### Values of minimum direct gaps for crystals that contain selenium

This table lists the minimum direct gaps of 17 crystals that contain selenium, calculated with PBE+D3 in CP2K. The structures used here come from an earlier relaxation with PBE. The mean atomic mass isn't a calculated result. It follows directly from the formula.

<table>
<tr><th>crystal</th><th>structure</th><th>minimum direct gap (eV)</th><th>mean atomic mass (u)</th></tr>
<tr><td>Mg5SeS4</td><td>R3m</td><td>2.5</td><td>32.9</td></tr>
<tr><td>Na2SeO</td><td>P31m</td><td>1.2</td><td>35.2</td></tr>
<tr><td>Zn5SeS4</td><td>R3m</td><td>1.5</td><td>53.4</td></tr>
<tr><td>Mg3Zn4Se5S2</td><td>R3m</td><td>1.4</td><td>56.7</td></tr>
<tr><td>Sn4SeS7</td><td>R3m</td><td>1.0</td><td>64.9</td></tr>
<tr><td>Zn4CdSe5</td><td>I-4m2</td><td>0.9</td><td>76.9</td></tr>
<tr><td>Cd5SeS4</td><td>R3m</td><td>0.7</td><td>76.9</td></tr>
<tr><td>Zn3CdSe4</td><td>Pmm2</td><td>0.8</td><td>78.1</td></tr>
<tr><td>AlGaIn2Se6</td><td>Cm</td><td>0.7</td><td>80.0</td></tr>
<tr><td>Sn4Se5S3</td><td>Cm</td><td>0.4</td><td>80.5</td></tr>
<tr><td>ZnIn2Se4</td><td>I-42m</td><td>0.8</td><td>87.3</td></tr>
<tr><td>CuBiSeO</td><td>P4/nmm</td><td>0.3</td><td>91.9</td></tr>
<tr><td>Cd3HgSe2S2</td><td>Cm</td><td>0.3</td><td>95.0</td></tr>
<tr><td>ZnCdTeSe</td><td>R3m</td><td>0.6</td><td>96.1</td></tr>
<tr><td>BaSe</td><td>rock salt</td><td>2.2</td><td>108.2</td></tr>
<tr><td>Cd6Te5Se</td><td>P31m</td><td>0.5</td><td>116.0</td></tr>
<tr><td>Bi3SbTe5Se</td><td>Cm</td><td>0.5</td><td>146.6</td></tr>
</table>

Crystals with a larger minimum direct gap tend to have a lower mean atomic mass. Not every pair fits. The minimum direct gap of BaSe is larger than that of Cd5SeS4 (2.2 eV against 0.7 eV), and still the mean atomic mass of BaSe is higher (108.2 u against 76.9 u).